VASP was used to compute the band gap, density and volume per atom of 9 crystals that contain germanium with r2SCAN+SOC. The table collects the results. Unlike the other values, the mean atomic mass is fixed by the formula alone.

\begin{tabular}{lrrrrr}
\hline
crystal & structure & band gap (eV) & mean atomic mass (u) & density (g/cm³) & volume per atom (Å³) \\
\hline
GePb & zinc blende & 0.000 & 139.91 & 7.21 & 32.23 \\
GeSn & zinc blende & 0.000 & 95.67 & 5.52 & 28.79 \\
SiGeSn2 & P-4m2 & 0.173 & 84.53 & 5.01 & 28.04 \\
Ge3As4 & P-43m & 0.369 & 73.94 & 5.27 & 23.32 \\
SiGe & zinc blende & 0.724 & 50.36 & 3.91 & 21.41 \\
SiGe & wurtzite & 0.605 & 50.36 & 3.91 & 21.39 \\
TiPtGe & half-Heusler & 0.962 & 105.19 & 9.97 & 17.53 \\
TiGeO3 & P4mm & 1.906 & 33.70 & 4.46 & 12.56 \\
GeSiC2 & P-4m2 & 1.777 & 31.18 & 4.64 & 11.17 \\
\hline
\end{tabular}

As a rule, the mean atomic mass goes up with the density. It is a tendency, not a law. Not every crystal fits. GeSiC2 has a higher density than SiGe (zinc blende), 4.64 g/cm³ against 3.91 g/cm³. Yet its mean atomic mass is lower, 31.18 u against 50.36 u. The volume per atom of SiGe (zinc blende) is 21.41 Å³. For GeSiC2 it is 11.17 Å³. This is why SiGe (zinc blende) ends up less dense than GeSiC2, even though its atoms weigh more. Split the table in two. The 4 crystals that contain silicon average 4.37 g/cm³ in density, the rest 6.49 g/cm³.